### Films that contain manganese: calculated work function and maximum atomic spin moment

The following table summarises the work function and maximum atomic spin moment obtained so far for 10 films that contain manganese. Every value comes from a calculation with PBEsol, run in GPAW 26.7.0 with local orbitals.

\begin{tabular}{lrrrr}
\hline
crystal & crystal structure & film & work function (eV) & max. spin moment of an atom (μB) \\
\hline
MnS(001) & – & 12 Å, Mn at the surface & 3.99 & 3.914 \\
Mn3Cd2S5(001) & – & 12 Å, Cd at the surface & 3.14 & 3.866 \\
CaMnSn(100) & P4/nmm & 4.4 Å & 3.20 & 3.498 \\
MnBi(10-10) & NiAs type & 11.0 Å & 4.29 & 3.466 \\
MnCo2Si(110) & Heusler & 3.9 Å & 4.71 & 3.219 \\
MnZn(110) & CsCl type & 4.2 Å & 4.52 & 3.110 \\
Mn2AlCu(110) & Pmmm & 8.6 Å & 4.62 & 3.110 \\
MnAl2Fe(110) & P4/mmm & 4.0 Å & 4.59 & 2.738 \\
MnSi(001) & P2\_13 & 4.5 Å & 4.45 & 2.691 \\
Mn3Ge(0001) & P6\_3/mmc & 4.1 Å & 4.81 & 0.862 \\
\hline
\end{tabular}

The work function ranges from 3.14 eV for Mn3Cd2S5(001) up to 4.81 eV for Mn3Ge(0001). In most cases, the crystals whose work function is larger are those whose maximum atomic spin moment is smaller. This tendency does not hold everywhere. MnCo2Si(110) has a larger work function than MnSi(001) (4.71 eV against 4.45 eV), yet its maximum atomic spin moment of 3.219 μB is larger than the 2.691 μB of MnSi(001).